# Computed minimum direct gap, effective hole mass and effective electron mass of crystals of two elements

The table gives minimum direct gap, effective hole mass and effective electron mass of 14 crystals of two elements. These are calculated values, obtained with GLLB-SC in GPAW. The crystal structures were relaxed beforehand with HSE06. The calculations do not give the mean atomic mass. The formula fixes it.

\begin{tabular}{lrrrr}
\hline
crystal & minimum direct gap (eV) & mean atomic mass (u) & hole mass (mₑ) & electron mass (mₑ) \\
\hline
ZnTe (P6\_422) & 0.74 & 96 & 0.12 & 0.06 \\
ZnTe (wurtzite) & 1.89 & 96 & 0.26 & 0.10 \\
ZnS (P6\_3mc) & 3.57 & 49 & 0.45 & 0.20 \\
SiGe (P-6m2) & 1.09 & 50 & 0.20 & 0.32 \\
BaSe (CsCl type) & 3.17 & 108 & 0.43 & 0.37 \\
BeSe (NiAs type) & 3.30 & 44 & 0.40 & 0.39 \\
SrSe (CsCl type) & 3.25 & 83 & 0.43 & 0.42 \\
CaSe (CsCl type) & 2.31 & 60 & 0.38 & 0.47 \\
BeO (P4\_2/mnm) & 11.07 & 13 & 1.31 & 0.59 \\
CaF2 (fluorite) & 13.13 & 26 & 0.67 & 0.62 \\
CaO (rock salt) & 7.62 & 28 & 1.12 & 0.63 \\
Nb2O5 (C2/m) & 5.27 & 38 & 2.38 & 0.77 \\
TiO2 (I4\_1/amd) & 4.62 & 27 & 1.79 & 0.80 \\
GeS2 (I-42d) & 4.46 & 46 & 0.75 & 0.96 \\
\hline
\end{tabular}

GeS2 has the largest effective electron mass in the table, at 0.96 mₑ. ZnTe (P6_422) has the smallest, at 0.06 mₑ. In most cases, a larger effective hole mass goes with a larger effective electron mass. An exception: ZnS has a larger effective hole mass than CaSe (0.45 mₑ, 0.38 mₑ), but a smaller effective electron mass (0.20 mₑ, 0.47 mₑ). For crystals that contain zinc (3 of them), the average effective electron mass is 0.12 mₑ. For the others it is 0.58 mₑ. Going down the group, with all else fixed, the effective electron mass drops steadily: CaSe 0.47 mₑ, SrSe 0.42 mₑ, BaSe 0.37 mₑ.